I ran MACE-MPA-0 calculations in MACE for 7 crystals of space group R3m, and the table collects the resulting elastic constant C44 and Debye temperature.

```
crystal    C44 (GPa)  elastic Debye temperature (K)
AlCuO2            23                            403
InB4Sb5           19                            259
Y2Pt2SbAs         27                            222
In7Sb3P4          16                            209
AlCuTe2           14                            205
Sn4Te3S5          15                            191
SnSb7              6                            134
```

- Crystals with a higher elastic constant C44 mostly turn out to have a higher Debye temperature as well.
- The rule does not hold for Y2Pt2SbAs compared with AlCuO2. Its elastic constant C44 is higher (27 GPa versus 23 GPa), but its Debye temperature is lower (222 K versus 403 K).
- The elastic constants C44 range from 6 GPa for SnSb7 up to 27 GPa for Y2Pt2SbAs.